# Computed minimum direct gap and mean nearest-neighbour distance of crystals that contain gallium

For 20 crystals that contain gallium, the table gives the minimum direct gap and mean nearest-neighbour distance that VASP yields at the HSE06 level. We derive the mean atomic mass from the formula, not from the calculations. These results leave open whether all of the crystals can be made. Several exist only on paper.

```json
[
  {"crystal": "GaBN2 (P3m1)", "minimum direct gap (eV)": 4.91, "mean nearest-neighbour distance (Å)": 1.649, "mean atomic mass (u)": 27},
  {"crystal": "Zn2GaPN4 (I-4)", "minimum direct gap (eV)": 4.46, "mean nearest-neighbour distance (Å)": 1.784, "mean atomic mass (u)": 36},
  {"crystal": "GaAl3N4 (P3m1)", "minimum direct gap (eV)": 4.77, "mean nearest-neighbour distance (Å)": 1.898, "mean atomic mass (u)": 26},
  {"crystal": "GaO (Immm)", "minimum direct gap (eV)": 3.02, "mean nearest-neighbour distance (Å)": 1.947, "mean atomic mass (u)": 43},
  {"crystal": "GaBiO3 (Cm)", "minimum direct gap (eV)": 4.22, "mean nearest-neighbour distance (Å)": 1.948, "mean atomic mass (u)": 65},
  {"crystal": "LaGaAu2O4 (C2/m)", "minimum direct gap (eV)": 2.19, "mean nearest-neighbour distance (Å)": 2.024, "mean atomic mass (u)": 83},
  {"crystal": "LaGaO3 (cubic perovskite)", "minimum direct gap (eV)": 5.02, "mean nearest-neighbour distance (Å)": 2.097, "mean atomic mass (u)": 51},
  {"crystal": "Mg2GaAuS4 (I-42m)", "minimum direct gap (eV)": 2.65, "mean nearest-neighbour distance (Å)": 2.355, "mean atomic mass (u)": 55},
  {"crystal": "GaCd2CuS4 (I-42m)", "minimum direct gap (eV)": 1.92, "mean nearest-neighbour distance (Å)": 2.369, "mean atomic mass (u)": 61},
  {"crystal": "ScGaAg2S4 (I-42m)", "minimum direct gap (eV)": 2.54, "mean nearest-neighbour distance (Å)": 2.381, "mean atomic mass (u)": 57},
  {"crystal": "AlGaAsP (Pmm2)", "minimum direct gap (eV)": 2.17, "mean nearest-neighbour distance (Å)": 2.398, "mean atomic mass (u)": 51},
  {"crystal": "AlGa2As2P (Imm2)", "minimum direct gap (eV)": 2.22, "mean nearest-neighbour distance (Å)": 2.400, "mean atomic mass (u)": 58},
  {"crystal": "NaGaS2 (I-42d)", "minimum direct gap (eV)": 3.84, "mean nearest-neighbour distance (Å)": 2.406, "mean atomic mass (u)": 39},
  {"crystal": "GaAg2BiS4 (I-42m)", "minimum direct gap (eV)": 1.90, "mean nearest-neighbour distance (Å)": 2.414, "mean atomic mass (u)": 78},
  {"crystal": "Al2GaAs3 (Imm2)", "minimum direct gap (eV)": 2.31, "mean nearest-neighbour distance (Å)": 2.457, "mean atomic mass (u)": 58},
  {"crystal": "AlGaAu2Se4 (I-4)", "minimum direct gap (eV)": 0.76, "mean nearest-neighbour distance (Å)": 2.462, "mean atomic mass (u)": 101},
  {"crystal": "Ga3In2As5 (Imm2)", "minimum direct gap (eV)": 0.75, "mean nearest-neighbour distance (Å)": 2.490, "mean atomic mass (u)": 81},
  {"crystal": "KGaS2 (I-42d)", "minimum direct gap (eV)": 3.77, "mean nearest-neighbour distance (Å)": 2.498, "mean atomic mass (u)": 43},
  {"crystal": "Ga4InSb4P (I-4)", "minimum direct gap (eV)": 0.86, "mean nearest-neighbour distance (Å)": 2.545, "mean atomic mass (u)": 91},
  {"crystal": "GaIn6As7 (R3)", "minimum direct gap (eV)": 0.50, "mean nearest-neighbour distance (Å)": 2.578, "mean atomic mass (u)": 92}
]
```

The table places LaGaO3 at the top in minimum direct gap, with 5.02 eV, and GaIn6As7 at the bottom, with 0.50 eV. Crystals with a larger minimum direct gap mostly have a lower mean atomic mass.

An exception is GaBiO3, whose minimum direct gap of 4.22 eV is larger than that of AlGaAsP (2.17 eV), while its mean atomic mass, 65 u, is higher than that of AlGaAsP, 51 u. Splitting the table, we find a mean minimum direct gap of 0.70 eV for the 3 crystals that contain indium and of 3.10 eV for all others.